## Maximum zone-centre phonon frequency without LO shift and bulk modulus for a set of crystals of space group Cm that contain antimony

The table below lists the maximum zone-centre phonon frequency without LO shift and bulk modulus of 9 crystals of space group Cm that contain antimony, as calculated with PBEsol in VASP 6.6.1.

| crystal | max. phonon at Γ, no LO shift (cm⁻¹) | bulk modulus (GPa) |
|---|---|---|
| AlGa2SbP2 | 424 | 72.13 |
| Al2InSbP2 | 432 | 67.72 |
| Al2In3SbP4 | 415 | 66.78 |
| Ga5SbAs4 | 261 | 64.91 |
| Al3InSbAs3 | 354 | 62.95 |
| Ga4Sb2AsP | 341 | 62.45 |
| Ga2In2SbAs3 | 246 | 56.19 |
| AlGaIn2Sb4 | 301 | 46.07 |
| GaSb3P4 | 301 | 39.28 |

Crystals with a higher bulk modulus tend, on the whole, to have a higher maximum zone-centre phonon frequency without LO shift as well. Ga5SbAs4 departs from this trend. Its bulk modulus is higher than that of Ga4Sb2AsP (64.91 GPa against 62.45 GPa), yet its maximum zone-centre phonon frequency without LO shift is lower (261 cm⁻¹ against 341 cm⁻¹). The comparison of Ga2In2SbAs3 with GaSb3P4 likewise departs from the trend. Here Ga2In2SbAs3 exhibits the higher bulk modulus (56.19 GPa versus 39.28 GPa), yet its maximum zone-centre phonon frequency without LO shift of 246 cm⁻¹ is lower than the 301 cm⁻¹ found for GaSb3P4. A mean maximum zone-centre phonon frequency without LO shift of 385 cm⁻¹ is found for the 5 crystals that contain aluminium, as against 287 cm⁻¹ for the rest of the table. At the extremes of the table are Al2InSbP2, whose maximum zone-centre phonon frequency without LO shift of 432 cm⁻¹ is the highest maximum zone-centre phonon frequency without LO shift listed, and Ga2In2SbAs3, whose maximum zone-centre phonon frequency without LO shift of 246 cm⁻¹ is the lowest maximum zone-centre phonon frequency without LO shift.